This table summarizes volume per atom and band gap of 8 crystals of space group Pm, as computed at the HSE06 level with the unnamed plane-wave code.

```
crystal,volume per atom (Å³),band gap (eV)
Mg5CdTe6,34.019,2.8
Ta2WCN2,11.170,0.0
Cs4Sn4Br5Cl7,35.791,3.6
Li2SeC2SN2,22.214,5.3
AlGaCd2As2S2,24.008,1.7
Ta2RuCN2,11.243,0.0
Cu2SeC2SN2,19.181,3.3
HfTi2WSi4,14.898,0.0
```

Among all entries, Cs4Sn4Br5Cl7 has the largest volume per atom at 35.791 Å³, while Ta2WCN2 has the smallest at 11.170 Å³. Where the band gap is larger, the volume per atom is usually larger too.

An exception is Li2SeC2SN2, whose band gap of 5.3 eV exceeds that of Mg5CdTe6 (2.8 eV), yet whose volume per atom (22.214 Å³) is smaller than that of Mg5CdTe6 (34.019 Å³). The trend is also broken by Cu2SeC2SN2, whose band gap (3.3 eV) is larger than that of AlGaCd2As2S2 (1.7 eV) but whose volume per atom (19.181 Å³) is smaller than the 24.008 Å³ found for AlGaCd2As2S2. A mean volume per atom of 15.952 Å³ is found for the 4 crystals that contain carbon. The remaining crystals average 27.179 Å³.